## Minimum direct gap and electron affinity of films with (100) faces from calculation

Listed below are 8 films with (100) faces, each with its minimum direct gap and electron affinity as calculated with optB88-vdW in SIESTA. Structural relaxation preceded these calculations and was done with PBE.

```
crystal        crystal structure    film  minimum direct gap (eV)  electron affinity (eV)
In2SbAs(100)               P-4m2   6.8 Å                    0.523                     4.4
HfGeO4(100)                 Cmmm   6.6 Å                    1.402                     6.8
Cd5TeSe4(100)              I-4m2   4.5 Å                    1.786                     3.8
BaLaGaO4(100)               I4mm   7.9 Å                    2.046                     2.4
SiGeO4(100)                 Cmmm  12.3 Å                    2.303                     5.9
SrCaH4(100)               Pmn2_1   9.3 Å                    3.603                     1.0
Si2CN4(100)                 Aea2  13.8 Å                    3.719                     3.1
HfO2(100)               P4_2/nmc  10.8 Å                    3.855                     2.3
```

Crystals with a larger electron affinity mostly have a smaller minimum direct gap. For SiGeO4(100), the electron affinity of 5.9 eV exceeds the 3.8 eV of Cd5TeSe4(100), yet its minimum direct gap is larger, 2.303 eV against 1.786 eV, contrary to the trend. Across the table, the electron affinity is largest for HfGeO4(100) (6.8 eV) and smallest for SrCaH4(100) (1.0 eV).